The table lists defect formation energy and maximum shift of a host atom for 15 hydrogen interstitials, calculated with PBE in VASP 6.6.1.

\begin{tabular}{lrrrr}
\hline
crystal & crystal structure & defect & defect formation energy (eV) & max. shift of a host atom (Å) \\
\hline
NbC & zinc blende & H interstitial, cell of 33 atoms & -0.043 & 0.075 \\
MgO & Pm-3n & H interstitial, cell of 25 atoms & 2.172 & 0.319 \\
Ni & I4/mmm & H interstitial, +1.5\% biaxial strain in the (001) plane, cell of 28 atoms & 0.063 & 0.039 \\
InN & wurtzite & H interstitial, cell of 37 atoms & 0.632 & 0.675 \\
LiF & I4/mmm & H interstitial, +0.5\% biaxial strain in the (001) plane, cell of 33 atoms & 3.631 & 0.185 \\
Ga3InN4 & Amm2 & H interstitial, −0.5\% biaxial strain in the (010) plane, cell of 33 atoms & 1.616 & 0.193 \\
Ti2CN & R-3m & H interstitial, cell of 29 atoms & 1.448 & 0.110 \\
Al4GaAs5 & R3m & H interstitial, cell of 31 atoms & 1.716 & 0.494 \\
MoB2 & R-3m & H interstitial, cell of 25 atoms & 1.026 & 0.065 \\
ZrO2 & fluorite & H interstitial, cell of 25 atoms & 2.850 & 0.030 \\
Mg3PN & Pnma & H interstitial, cell of 41 atoms & 1.591 & 0.476 \\
LaYO3 & Cm & H interstitial, cell of 31 atoms & 2.018 & 0.463 \\
YSc2Al2N5 & C2/m & H interstitial, cell of 31 atoms & 2.314 & 0.172 \\
Lu2CdS4 & spinel & H interstitial, cell of 29 atoms & 1.635 & 0.314 \\
Pd2Si & P-62m & H interstitial, cell of 28 atoms & 0.735 & 0.243 \\
\hline
\end{tabular}

The maximum shift of a host atom is largest for the H interstitial in InN, at 0.675 Å, and smallest for the H interstitial in ZrO2, at 0.030 Å. Across these crystals, the defect formation energy gives no clear indication of the maximum shift of a host atom. The H interstitial in Ga3InN4 and the H interstitial in Mg3PN match closely in defect formation energy, at 1.616 eV and 1.591 eV, while their maximum shift of a host atom values, 0.193 Å and 0.476 Å, are clearly apart.

The defects are neutral, and their energies are for atoms exchanged with the pure elements.